This memo covers 8 crystals with the rutile structure. Their volume per atom, lattice parameter c and maximum zone-centre phonon frequency without LO shift were calculated with the unnamed code using HSE06, and the results are tabulated below.

| crystal | volume per atom (Å³) | c (Å) | max. phonon at Γ, no LO shift (cm⁻¹) |
|---|---|---|---|
| IrSe2 | 20.3 | 3.88 | 289 |
| RuSe2 | 19.8 | 3.83 | 293 |
| TiS2 | 19.4 | 3.41 | 413 |
| IrS2 | 17.3 | 3.67 | 487 |
| RuS2 | 16.9 | 3.64 | 490 |
| RuO2 | 10.2 | 3.10 | 716 |
| VO2 | 9.7 | 2.85 | 817 |
| GeO2 | 9.3 | 2.86 | 866 |

At the top of the range for maximum zone-centre phonon frequency without LO shift is GeO2, with 866 cm⁻¹. At the bottom is IrSe2, with 289 cm⁻¹. If the table is sorted by ascending maximum zone-centre phonon frequency without LO shift, it is sorted by descending volume per atom, and this holds for every entry. Averaged over the 3 crystals that contain oxygen, the maximum zone-centre phonon frequency without LO shift is 800 cm⁻¹. For the others the mean is 394 cm⁻¹.